Longitudinal speed of sound, Poisson's ratio, elastic constant C12 and elastic constant C44 of crystals of two elements

Each row of the table belongs to one of 10 crystals of two elements and shows its longitudinal speed of sound, Poisson's ratio, elastic constant C12 and elastic constant C44, as Quantum ESPRESSO 7.5 calculates them with WC.

```
crystal	structure	longitudinal speed of sound (km/s)	Poisson's ratio	C12 (GPa)	C44 (GPa)
ZnIn2	fluorite	3.09	0.38	39.59	11.98
HgSe	zinc blende	2.96	0.38	46.61	21.64
HgTe	zinc blende	2.78	0.35	37.01	20.30
CoSi2	fluorite	7.54	0.33	159.74	92.21
InAs	rock salt	4.00	0.32	32.88	17.64
TiPt3	Cu3Au type	4.92	0.30	206.50	151.74
LaS	rock salt	5.07	0.29	25.29	23.62
LaMg	CsCl type	3.81	0.26	31.55	38.50
YSb	rock salt	4.38	0.26	17.39	23.84
GeSe	rock salt	4.80	0.21	8.17	32.45
```

The elastic constant C12 ranges from 8.17 GPa for GeSe to 206.50 GPa for TiPt3. When we move to crystals whose Poisson's ratio is higher, the elastic constant C12 mostly becomes higher too. Compare ZnIn2 with TiPt3: the Poisson's ratio is 0.38 for ZnIn2 and 0.30 for TiPt3, while the elastic constant C12 is 39.59 GPa and 206.50 GPa. So the crystal with the higher Poisson's ratio here has the lower elastic constant C12.